### Crystals of space group P6/mmm and their computed longitudinal speed of sound, transverse speed of sound and bulk modulus

Below are longitudinal speed of sound, transverse speed of sound and bulk modulus of 17 crystals of space group P6/mmm. They come from PET-MAD-S 1.6 calculations run in UPET 0.3.1.

| crystal | longitudinal speed of sound (km/s) | transverse speed of sound (km/s) | bulk modulus (GPa) |
|---|---|---|---|
| NbAl2 | 6.902 | 3.8 | 142.75 |
| NaAlGa3 | 3.711 | 1.6 | 45.77 |
| VB2 | 10.390 | 6.8 | 242.30 |
| TaB2 | 6.487 | 4.0 | 250.38 |
| NbB2 | 7.798 | 4.9 | 198.18 |
| BaSb2 | 2.978 | 1.4 | 35.15 |
| WO3 | 7.032 | 4.2 | 170.06 |
| Al3Mo4 | 6.894 | 4.1 | 184.78 |
| LaRu3B2 | 5.639 | 3.0 | 185.15 |
| YB2 | 7.884 | 5.1 | 137.84 |
| Ti | 6.193 | 3.5 | 103.45 |
| LiGa2 | 4.194 | 2.4 | 49.15 |
| YGa2 | 4.724 | 2.8 | 74.65 |
| Ti4Al3 | 7.414 | 4.6 | 107.75 |
| YMg2 | 4.743 | 2.8 | 34.41 |
| Zr3NbB8 | 8.441 | 5.5 | 192.03 |
| WS2O | 6.314 | 3.7 | 107.17 |

Where the bulk modulus is higher, the transverse speed of sound is usually higher too. TaB2 and YB2 go against the tendency. The bulk modulus is higher for TaB2, at 250.38 GPa against 137.84 GPa. Its transverse speed of sound is still lower, at 4.0 km/s against 5.1 km/s. Along VB2 242.30 GPa, NbB2 198.18 GPa, TaB2 250.38 GPa, only one element changes, going down its group. The bulk modulus rises at some steps and falls at others.